# Survey of mean nearest-neighbour distance, formation energy and density across crystals of three elements

The 11 crystals of three elements considered here were each calculated with PET-OMAD-S, using UPET, and their mean nearest-neighbour distance, formation energy and density are collected in the table.

```
crystal    structure  mean nearest-neighbour distance (Å)  formation energy (eV/atom)  density (g/cm³)
AlIn5N6           Cm                               2.0656                      -0.225            6.498
HfNb3C4        P-43m                               2.0894                      -0.053            7.364
In3BN4         P-43m                               1.8242                      -0.072            6.879
Rb3NaBr4       Pm-3m                               3.3452                      -1.753            3.321
Ga2In5Sb7        R3m                               2.7507                      -0.074            5.652
HfPtGe2       Pmn2_1                               2.6090                      -0.538           12.285
TiNb2Al9        C2/m                               2.6958                      -0.415            4.217
ZrNb5N6         Cmmm                               2.1676                      -1.314            8.253
GaIr2Sb        P-6m2                               2.6010                      -0.196           13.497
AlPtPb          Imma                               2.7241                      -0.320           12.386
In2PdSn2        I4mm                               3.0039                      -0.186            8.411
```

Of all entries, GaIr2Sb has the highest density and Rb3NaBr4 the lowest density, at 13.497 g/cm³ and 3.321 g/cm³ respectively. The data do not indicate a systematic dependence of the mean nearest-neighbour distance on the density. ZrNb5N6 and In2PdSn2 have nearly the same density (8.253 g/cm³ and 8.411 g/cm³), yet their mean nearest-neighbour distance values differ clearly, at 2.1676 Å against 3.0039 Å.